# Comparing films with (100) faces by electron affinity, band gap and ionisation energy

The table brings together 9 films with (100) faces and their electron affinity, band gap and ionisation energy, every figure the result of a calculation with WC, run in SIESTA. The structures used here come from an earlier relaxation with r2SCAN, a different method from the one used for the values.

| crystal | crystal structure | film | electron affinity (eV) | band gap (eV) | ionisation energy (eV) |
|---|---|---|---|---|---|
| CsAuBr3(100) | I4/mmm | 7.6 Å | 5.061 | 1.322 | 6.4 |
| MgCd2S3(100) | Pmn2_1 | 8.2 Å | 3.892 | 2.299 | 6.2 |
| Sr2GaSbO6(100) | I4/m | 11.0 Å | 4.912 | 0.926 | 5.8 |
| Cd6TeS5(100) | C2 | 6.3 Å | 3.793 | 1.663 | 5.5 |
| Ga5As3P2(100) | Imm2 | 5.9 Å | 4.789 | 0.327 | 5.1 |
| AlIn2SbAs2(100) | Imm2 | 4.3 Å | 3.635 | 1.433 | 5.1 |
| In3As2P(100) | Imm2 | 8.5 Å | 3.905 | 1.081 | 5.0 |
| GaIn4As5(100) | I-4 | 19.0 Å | 3.781 | 0.709 | 4.5 |
| Mg4ZnO5(100) | C2/m | 4.3 Å | 3.624 | 0.505 | 4.1 |

A higher ionisation energy tends to go with a larger electron affinity in this table. One pair that breaks the pattern is MgCd2S3(100) and Ga5As3P2(100). Although MgCd2S3(100) has a higher ionisation energy (6.2 eV, compared with 5.1 eV for Ga5As3P2(100)), its electron affinity is smaller (3.892 eV, compared with 4.789 eV). No crystal in the table has an electron affinity above that of CsAuBr3(100), which comes to 5.061 eV, and none falls below that of Mg4ZnO5(100), at 3.624 eV. Among the 3 crystals that contain indium, the mean electron affinity comes to 3.774 eV, whereas the other crystals average 4.345 eV.